### How crystals with the cubic Laves structure compare: lattice parameter a and bulk modulus

The table lists 11 crystals with the cubic Laves structure. For each one it gives the lattice parameter a and bulk modulus. All values were calculated with LDA in SIESTA 5.4.2.

| crystal | a (Å) | bulk modulus (GPa) |
|---|---|---|
| CaLi2 | 8.456 | 17.47 |
| Li2Mg | 7.621 | 26.76 |
| Li2Y | 8.060 | 29.18 |
| CsBi2 | 9.605 | 35.34 |
| NaAg2 | 7.749 | 67.14 |
| NaCu2 | 6.994 | 84.12 |
| NaAu2 | 7.758 | 95.45 |
| Au2Pb | 7.886 | 128.69 |
| TiZn2 | 6.939 | 150.08 |
| Cu2Ag | 6.757 | 159.77 |
| HfIr2 | 7.268 | 310.30 |

The bulk modulus and the lattice parameter a tend to move in opposite directions. Where the bulk modulus is higher, the lattice parameter a is usually smaller. Au2Pb and Li2Mg go against the trend. The bulk modulus is 128.69 GPa for Au2Pb and 26.76 GPa for Li2Mg. But the lattice parameter a is 7.886 Å for Au2Pb and 7.621 Å for Li2Mg, so it is larger for Au2Pb. HfIr2 breaks the pattern too when set beside TiZn2. It has the higher bulk modulus of the two, 310.30 GPa against 150.08 GPa. Its lattice parameter a of 7.268 Å is still larger than the 6.939 Å found for TiZn2. Look at NaCu2 6.994 Å, NaAg2 7.749 Å, NaAu2 7.758 Å. Only one element changes, down a single group, and the lattice parameter a goes up every time. CsBi2 has the largest lattice parameter a in the table, at 9.605 Å. Cu2Ag has the smallest, at 6.757 Å.